The following table contains calculated formation energy and volume per atom for 17 crystals that contain zirconium. The calculations used PBE as implemented in SIESTA 5.4.2. The volumes here were calculated with PBE, which typically yields values slightly above the measured ones and hence slightly low densities.

| crystal | structure | formation energy (eV/atom) | volume per atom (Å³) |
|---|---|---|---|
| MgZrSb2 | R-3m | -0.41 | 26.27 |
| Zr4SiC | Imma | -0.44 | 20.19 |
| ZrTiO4 | Pmc2_1 | -3.18 | 18.96 |
| Sc2ZrHf5N2 | Amm2 | -0.79 | 18.74 |
| ZrTaGe2 | Pmmm | -0.30 | 18.33 |
| Zr3N | R-3c | -1.03 | 18.32 |
| Zr3NiSi4 | Pm | -0.64 | 16.83 |
| Zr4Ti2NbMoSi8 | Cm | -0.74 | 16.42 |
| Zr3Cu4Ge2 | P-62m | -0.49 | 16.18 |
| BaCaZr2O6 | P4/mmm | -3.32 | 14.67 |
| Zr2Hf2CN3 | Cm | -1.74 | 12.25 |
| Zr7HfN8 | C2/m | -1.96 | 12.15 |
| Zr4HfN5 | Immm | -1.95 | 12.14 |
| ZrTaC2 | P4/mmm | -0.84 | 12.05 |
| ZrHf2Nb2N5 | R-3m | -1.65 | 11.50 |
| ZrCrN2 | P4/mmm | -1.26 | 10.98 |
| ZrBe12 | I4/mmm | -0.16 | 9.00 |

In this table the formation energy and the volume per atom show no clear relation. The volume per atom is largest for MgZrSb2, at 26.27 Å³, and smallest for ZrBe12, at 9.00 Å³.